Listed here are 12 crystals that contain cobalt together with their density of states near the Fermi level, degree of spin polarisation near the Fermi level and maximum atomic spin moment, as calculated in GPAW 26.7.0 at the WC level. Structural relaxation was carried out separately, with PBEsol, before these values were calculated. Unlike the other columns, the mean atomic mass is fixed by the formula and was not calculated.

```
crystal,mean atomic mass (u),DOS within 0.2 eV of the Fermi level (states/eV per atom),degree of spin polarisation (%),max. spin moment of an atom (μB)
Co5AuSn2 (Amm2),91.13,1.3,58.02,1.382
CoNiPt4Ru2 (R-3m),137.51,1.5,14.40,1.651
CoRh (R-3m),80.92,1.6,12.45,1.693
FeCo4 (C2/m),58.32,1.0,60.37,2.467
Fe2Co5Pt3 (P3m1),99.16,1.1,54.00,2.513
Fe2CoPt (I4/mmm),91.43,1.1,26.86,2.598
MnFeCo3Ni3 (P-4m2),57.96,1.2,4.24,2.604
NaCoF3 (Cmcm),27.78,1.0,100.00,2.613
MnFeCo3Ni3 (P4mm),57.96,1.2,2.40,2.623
Fe2CoPd (Pmmm),69.26,1.0,66.51,2.704
Fe6CoNi2Pt (P4mm),70.65,0.9,38.94,2.714
Fe6CoNi2Pd (P4mm),61.78,1.0,39.10,2.733
```

- Of the crystals listed, Fe6CoNi2Pd has the largest maximum atomic spin moment (2.733 μB) and Co5AuSn2 the smallest (1.382 μB).
- As a rule, though not always, a higher density of states near the Fermi level comes with a smaller maximum atomic spin moment.
- MnFeCo3Ni3 (P4mm) does not follow this pattern: its density of states near the Fermi level is higher than that of FeCo4 (1.2 states/eV per atom against 1.0 states/eV per atom), yet its maximum atomic spin moment is larger (2.623 μB against 2.467 μB).
- Averaged over the 8 crystals that contain iron, the maximum atomic spin moment is 2.619 μB, compared with 1.835 μB for the others.